This table holds calculated refractive index, band gap, formation energy and minimum optical phonon frequency for 9 crystals of three elements. The method is PBE, the unnamed program.

| crystal | structure | long-wavelength refractive index | band gap (eV) | formation energy (eV/atom) | min. optical phonon at Γ (cm⁻¹) |
|---|---|---|---|---|---|
| SrMgF4 | Cmc2_1 | 1.47 | 6.70 | -3.7034 | 56.50 |
| Li2TiF6 | P4_2/mnm | 1.56 | 4.52 | -3.2514 | 76.24 |
| HfSiO4 | F-43m | 1.50 | 4.76 | -3.0275 | 49.24 |
| RbKCl2 | P4/mmm | 1.51 | 4.88 | -1.9860 | 50.04 |
| Sc4AlN5 | C2/m | 3.19 | 0.26 | -1.6909 | 190.00 |
| AlB2N3 | R3 | 2.18 | 4.95 | -0.9329 | 256.04 |
| AlGa4N5 | I-4m2 | 2.40 | 1.93 | -0.6193 | 126.80 |
| Si3Ge3N8 | Imm2 | 2.47 | 2.11 | -0.3727 | 168.86 |
| MgGeP2 | Pna2_1 | 3.07 | 1.37 | -0.3308 | 76.60 |

As a rule, where the band gap is larger, the refractive index is lower. Compare AlB2N3 with HfSiO4: band gap 4.95 eV against 4.76 eV, refractive index 2.18 against 1.50. The band gap of AlB2N3 is larger, and still its refractive index is higher. The mean refractive index is 2.56 among the 4 crystals that contain nitrogen and 1.82 among the rest. The refractive index ranges from 1.47 for SrMgF4 to 3.19 for Sc4AlN5.